### Bulk modulus and volume per atom for a set of crystals of three elements

Calculated bulk modulus and volume per atom are given for 12 crystals of three elements, using PBEsol as implemented in VASP.

```
crystal          structure  bulk modulus (GPa)  volume per atom (Å³)
CaZnO2              P4/mmm               138.4                 11.74
ZrGaAu        half-Heusler               130.8                 20.08
Y3SnC                Pm-3m                88.5                 22.57
CdSiN2                P3m1               152.0                 12.08
CsCdBr3   cubic perovskite                29.8                 33.05
LiAgS                 Cmcm                23.2                 18.24
TaNbSi4             P4/mmm               188.5                 14.44
ScPdSn        half-Heusler               105.1                 21.09
Co2SiGe3             Pn-3m               151.2                 14.03
SrCa3Te4             Pm-3m                39.1                 32.58
CdSnSb2              I-42d                43.1                 34.28
HfTa3C4              Pm-3m               324.3                 11.22
```

With 34.28 Å³, the volume per atom of CdSnSb2 is the largest in the set. At the other end, HfTa3C4 has 11.22 Å³. Where the volume per atom is larger, the bulk modulus is usually lower. An exception is Y3SnC, whose volume per atom of 22.57 Å³ exceeds that of LiAgS (18.24 Å³), yet whose bulk modulus (88.5 GPa) is higher than that of LiAgS (23.2 GPa). On average, volume per atom is 13.52 Å³ for the 3 crystals that contain silicon and 22.76 Å³ for the rest.